# Computed minimum direct gaps across crystals of space group P3m1 that contain sulfur

The minimum direct gaps of 14 crystals of space group P3m1 that contain sulfur were computed in GPAW at the PBE0@PBE level and are listed here. All calculations use structures previously relaxed with PBE. The mean atomic mass column is derived from each formula rather than computed.

\begin{tabular}{lrr}
\hline
crystal & mean atomic mass (u) & minimum direct gap (eV) \\
\hline
CdHgS2 & 94.3 & 1.7 \\
Cd3HgSeS3 & 89.1 & 1.6 \\
ZnCdHgS3 & 79.1 & 2.1 \\
LaLuSO2 & 75.6 & 5.0 \\
Zn3TeSeS & 72.5 & 1.9 \\
Zn3HgSeS3 & 71.5 & 1.7 \\
Zn3CdSe2S2 & 66.3 & 2.4 \\
BeCd2SeS2 & 62.8 & 2.6 \\
CdZnS2 & 60.5 & 3.0 \\
Mg3HgSeS3 & 56.1 & 2.3 \\
Zn3CdS4 & 54.6 & 3.2 \\
Zn4SeS3 & 54.6 & 3.2 \\
Zn2BeSeS2 & 47.1 & 3.6 \\
Mg3CdS4 & 39.2 & 3.9 \\
\hline
\end{tabular}

Of all entries, LaLuSO2 reaches the largest minimum direct gap (5.0 eV) and Cd3HgSeS3 the smallest (1.6 eV). Crystals with a larger minimum direct gap mostly have a lower mean atomic mass.

Compare LaLuSO2 with Mg3HgSeS3: the minimum direct gap is 5.0 eV against 2.3 eV, while the mean atomic mass is 75.6 u against 56.1 u, so LaLuSO2 has the higher mean atomic mass despite the larger minimum direct gap. Of the crystals listed, 5 contain mercury. Their mean minimum direct gap is 1.9 eV, while that of the others is 3.2 eV.